Calculated distance to the site's neighbours and change in volume per atom of indium-doped crystals

All entries in the table below, the distance to the site's neighbours and change in volume per atom of 9 indium-doped crystals, are results of calculations with PBEsol performed in VASP 6.6.1.

| crystal | crystal structure | defect | mean distance to neighbours (Å) | change in volume (%) |
|---|---|---|---|---|
| PbTe | rock salt | In-doped, cell of 32 atoms | 3.162 | -0.7 |
| PbSe | rock salt | In-doped, cell of 32 atoms | 2.983 | -0.8 |
| Sn2PbS3 | P-3m1 | In-doped, cell of 24 atoms | 2.903 | -1.0 |
| MgAg2SnTe4 | I-42m | In-doped, cell of 40 atoms | 2.839 | 0.7 |
| PtSn | NiAs type | In-doped, cell of 32 atoms | 2.768 | 0.0 |
| Si13Ge | Cm | In-doped, cell of 28 atoms | 2.552 | 1.9 |
| MoN | P6_3mc | In-doped, cell of 32 atoms | 2.275 | 1.7 |
| KNiF3 | cubic perovskite | In-doped, cell of 30 atoms | 2.090 | 6.4 |
| Zn2CdO3 | P3m1 | In-doped, cell of 36 atoms | 2.066 | -0.1 |

The distance to the site's neighbours and the change in volume per atom broadly run against each other: where the distance to the site's neighbours is larger, the change in volume per atom is usually smaller. Compare In-doped Si13Ge with In-doped Zn2CdO3. Although In-doped Si13Ge has the larger distance to the site's neighbours (2.552 Å versus 2.066 Å), its change in volume per atom of 1.9 % is larger than that of In-doped Zn2CdO3, which is -0.1 %.